For 11 crystals of space group P4mm I calculated the Young's modulus, longitudinal speed of sound, maximum zone-centre phonon frequency without LO shift and elastic constant C44 with MACE-MPA-0, using MACE. The results are in the table. These results said nothing about whether each crystal can actually be made. Some of them exist only on paper.

| crystal | Young's modulus (GPa) | longitudinal speed of sound (km/s) | max. phonon at Γ, no LO shift (cm⁻¹) | C44 (GPa) |
|---|---|---|---|---|
| MnZnAlCu | 135 | 5.3 | 297.67 | 90.32 |
| FeCo3Ni3Pt | 252 | 5.6 | 232.23 | 130.82 |
| Al7NiPt2Ru4 | 242 | 6.0 | 362.78 | 99.31 |
| Mn2Fe3CoNi4 | 192 | 5.3 | 253.29 | 120.75 |
| Al2CuRu | 212 | 6.2 | 348.28 | 86.44 |
| MnFe7Ni5Ir | 232 | 5.6 | 248.17 | 121.54 |
| VSiGe | 238 | 6.7 | 370.49 | 115.98 |
| Mn2FeNi4Pt | 217 | 5.1 | 233.88 | 119.82 |
| MnCdCoSi | 155 | 5.0 | 298.03 | 74.50 |
| NiCu2Ag | 122 | 4.5 | 226.80 | 71.16 |
| Rb2Ca2SbAs | 28 | 3.3 | 188.62 | 7.53 |

Crystals with a higher maximum zone-centre phonon frequency without LO shift mostly had a higher longitudinal speed of sound as well. MnCdCoSi and FeCo3Ni3Pt did not fit this. The maximum zone-centre phonon frequency without LO shift of MnCdCoSi was higher (298.03 cm⁻¹ against 232.23 cm⁻¹), but its longitudinal speed of sound was lower, 5.0 km/s against 5.6 km/s. For the 3 crystals that contain aluminium, the maximum zone-centre phonon frequency without LO shift averaged 336.24 cm⁻¹, compared with 256.44 cm⁻¹ for the remaining ones. In terms of maximum zone-centre phonon frequency without LO shift, VSiGe was at the top with 370.49 cm⁻¹ and Rb2Ca2SbAs at the bottom with 188.62 cm⁻¹.